We calculated the maximum gap near the Fermi level and maximum shift of a host atom for 6 point defects in crystals that contain aluminium using PBE in VASP, and the results are gathered in the table.

| crystal | crystal structure | defect | max. gap near the Fermi level (eV) | max. shift of a host atom (Å) |
|---|---|---|---|---|
| AlP | Imm2 | Cu interstitial, +0.8% biaxial strain in the (110) plane, cell of 33 atoms | 1.5 | 0.054 |
| AlGaInN3 | P3m1 | Ga-on-Al antisite (site 1 of 2), cell of 36 atoms | 0.6 | 0.059 |
| AlAs | zinc blende | Cu interstitial, cell of 55 atoms | 1.1 | 0.080 |
| AlGa2InO6 | R3 | Al vacancy, cell of 39 atoms | 2.4 | 0.249 |
| Al3InO6 | R3 | O vacancy (4-fold site), cell of 39 atoms | 2.6 | 0.540 |
| AlSb | zinc blende | H interstitial, cell of 33 atoms | 0.5 | 0.664 |

The largest maximum shift of a host atom in the table belongs to the H interstitial in AlSb, at 0.664 Å. At the other end, the Cu interstitial in AlP has the smallest maximum shift of a host atom, at 0.054 Å. The maximum gap near the Fermi level does not appear to depend in any clear way on the maximum shift of a host atom for these crystals.